### Calculated density of states near the Fermi level and maximum atomic spin moment for crystals of three elements

Below, the density of states near the Fermi level and maximum atomic spin moment of 12 crystals of three elements are shown. These values were obtained from PBEsol calculations in VASP. No calculation gives the mean atomic mass. It is read from the formula.

| crystal | structure | mean atomic mass (u) | DOS within 0.2 eV of the Fermi level (states/eV per atom) | max. spin moment of an atom (μB) |
|---|---|---|---|---|
| TaFeGe | P-62m | 103.1 | 0.784 | 0.072 |
| Mn2PtMo | F-43m | 100.2 | 1.137 | 3.141 |
| Co8PdRu | P2/m | 67.9 | 1.266 | 1.722 |
| TiCoCu2 | Pmmm | 58.5 | 0.610 | 0.453 |
| CoRu3Mo3 | R3m | 92.9 | 1.156 | 0.761 |
| Hf2TiSe6 | Immm | 97.6 | 0.539 | 0.481 |
| ZnCo4Ge3 | R3 | 64.9 | 0.650 | 0.539 |
| Co3Au3Sn2 | R-3m | 125.6 | 0.910 | 1.636 |
| CoNi3Ag4 | R3m | 83.3 | 1.095 | 1.772 |
| GaCoRe2 | Heusler | 125.3 | 1.353 | 0.905 |
| SrNiO2 | Cmcm | 44.6 | 0.423 | 0.319 |
| MnFe2Co | Immm | 56.4 | 0.999 | 2.093 |

The maximum atomic spin moment and the density of states near the Fermi level tend to rise together. A larger maximum atomic spin moment is mostly found with a higher density of states near the Fermi level. One exception is MnFe2Co compared with GaCoRe2: MnFe2Co has the larger maximum atomic spin moment of the two (2.093 μB against 0.905 μB), yet its density of states near the Fermi level is lower (0.999 states/eV per atom against 1.353 states/eV per atom). At the top of the range in maximum atomic spin moment stands Mn2PtMo, with 3.141 μB. At the bottom stands TaFeGe, with 0.072 μB.